# Calculated gap between filled and empty levels and maximum atomic spin moment of point defects in crystals that contain gallium

For this part of the work we calculated the gap between filled and empty levels and maximum atomic spin moment of 9 point defects in crystals that contain gallium, using HSE06@PBE as implemented in GPAW, and the results are collected in the table below. All calculations start from structures that had previously been relaxed with PBEsol.

```
crystal    crystal structure                                                                 defect  gap between filled and empty levels (eV)  max. spin moment of an atom (μB)
GaInN2                Pmc2_1                                           Ga vacancy, cell of 31 atoms                                      0.47                              0.23
GaAl3N4                   Pm                              N vacancy (site 1 of 4), cell of 31 atoms                                      0.80                              0.14
GaAlN2                    Cm  Ga vacancy, −1% biaxial strain in the (11-20) plane, cell of 31 atoms                                      0.88                              0.23
Al2GaN3               Cmc2_1                              N vacancy (site 2 of 3), cell of 47 atoms                                      0.95                              0.13
GaNO4                    I-4                                             Sn-doped, cell of 24 atoms                                      1.11                              0.24
GaAgO2                  R-3m                                       O interstitial, cell of 29 atoms                                      1.33                              0.42
MgGa2GeN4                I-4                                           Ge vacancy, cell of 39 atoms                                      1.44                              0.28
AlGaO3                    Cm                                                                5.56% P                                      1.87                              0.28
Mg3GaInO6                R3m                                              N-doped, cell of 33 atoms                                      1.98                              0.25
```

Among these crystals, the O interstitial in GaAgO2 has the largest maximum atomic spin moment, at 0.42 μB, while the N vacancy in Al2GaN3 has the smallest, at 0.13 μB. On the whole, crystals with a larger gap between filled and empty levels also tend to have a larger maximum atomic spin moment, although the trend is not without exceptions. This tendency does not hold everywhere. N-doped Mg3GaInO6 has a larger gap between filled and empty levels than the O interstitial in GaAgO2 (1.98 eV against 1.33 eV), yet its maximum atomic spin moment of 0.25 μB is smaller than the 0.42 μB of the O interstitial in GaAgO2. Taking the mean maximum atomic spin moment separately, we obtain 0.21 μB for the 6 crystals that contain nitrogen and 0.32 μB for all others.